This table collects calculated band gaps for 10 crystals that contain molybdenum. The calculations used HSE06 and were carried out in VASP 6.6.1. Before the present calculations, each structure was relaxed with PBEsol. Mean atomic masses are taken from the chemical formulas, not from the calculations.

```
crystal            mean atomic mass (u)  band gap (eV)
Sr2CaMoO6 (Fm-3m)                 40.73          3.422
Na2ZrMoO6 (R3)                    32.91          3.313
ZrWMoO8 (Cm)                      45.36          4.258
W2MoS9 (Cmmm)                     62.68          0.000
ZrMoN2 (P4/mmm)                   53.80          0.000
Nb2MoN3 (P-6m2)                   53.96          0.000
Mg2MoSiO7 (Cm)                    25.88          3.969
TlMo3Te3 (P6_3/m)                125.00          0.000
W3MoO12 (P4mm)                    52.47          1.305
CdMoF6 (R-3)                      40.29          2.304
```

A mean band gap of 3.253 eV is found for the 5 crystals that contain oxygen. The other crystals average 0.461 eV. There is an inverse tendency: where the mean atomic mass is higher, the band gap is usually smaller. One exception is ZrWMoO8 compared with Na2ZrMoO6. Its mean atomic mass of 45.36 u exceeds the 32.91 u of Na2ZrMoO6, while its band gap of 4.258 eV is larger than the 3.313 eV of Na2ZrMoO6.